**Calculated formation energies of crystals that contain carbon**

We calculated the formation energies for 14 crystals that contain carbon using PBEsol in VASP, and the results are gathered in the table. The mean atomic mass column is derived from the formula and is not a computed property.

| crystal | structure | formation energy (eV/atom) | mean atomic mass (u) |
|---|---|---|---|
| Li3NiC4 | Immm | 0.195 | 16 |
| SrCaC2O6 | R-3 | -2.353 | 25 |
| SrMgC4 | Cmmm | 0.349 | 27 |
| NbAlCN | P4/mmm | -0.680 | 36 |
| Zr2TiC3 | I4/mmm | -0.855 | 44 |
| Fe3Ni3C2 | C2 | 0.044 | 46 |
| YHfC4 | Pmmm | 0.178 | 53 |
| TaSiC2 | R3m | 0.091 | 58 |
| Zr2TaNbC2N2 | Pm | -1.238 | 64 |
| LaNbC2 | P4/mmm | 0.177 | 64 |
| Zr4As4C | I4/mmm | -0.364 | 75 |
| HfTa2Nb2C5 | Imm2 | -0.746 | 79 |
| GeSn2C | I2_12_12_1 | 0.544 | 81 |
| TiTa8AlC6 | P-6m2 | -0.590 | 100 |

Of all entries, GeSn2C has the highest formation energy (0.544 eV/atom) and SrCaC2O6 has the lowest formation energy (-2.353 eV/atom). If you sort the entries by mean atomic mass, the formation energy does not follow any clear pattern.